The table lists Debye temperature and elastic constant C33 for 12 crystals of space group R-3, all calculated with MACE-MPA-0 in MACE.

| crystal | elastic Debye temperature (K) | C33 (GPa) |
|---|---|---|
| Co2Te3 | 258.48 | 94.4 |
| TaPb2BiO6 | 255.39 | 160.0 |
| ZnSnCl6 | 221.81 | 58.2 |
| Mg3SeO6 | 662.79 | 221.5 |
| Sc3InO6 | 580.49 | 237.3 |
| SnPbB2O6 | 403.22 | 115.6 |
| Li2NbBiO6 | 499.07 | 192.0 |
| Li2PtOsO6 | 449.69 | 194.3 |
| SiPbB2O6 | 522.07 | 147.6 |
| CrMo2N3 | 755.83 | 779.0 |
| La2FeBiO6 | 295.97 | 125.5 |
| RbSn2Sb3O12 | 273.50 | 94.7 |

Crystals with a higher elastic constant C33 mostly have a higher Debye temperature as well, though not without exceptions. Against the trend, the Debye temperature of TaPb2BiO6 (255.39 K) is lower than that of SnPbB2O6 (403.22 K), even though the elastic constant C33 of TaPb2BiO6 is higher, 160.0 GPa against 115.6 GPa. Likewise, Li2PtOsO6 has a higher elastic constant C33 than SiPbB2O6 (194.3 GPa vs. 147.6 GPa), and still the Debye temperature of Li2PtOsO6, 449.69 K, is lower than that of SiPbB2O6, 522.07 K. Looking at the elastic constant C33 alone, the range runs from 58.2 GPa for ZnSnCl6 to 779.0 GPa for CrMo2N3.

These calculations say nothing about whether each crystal can be made, and a few exist only on paper.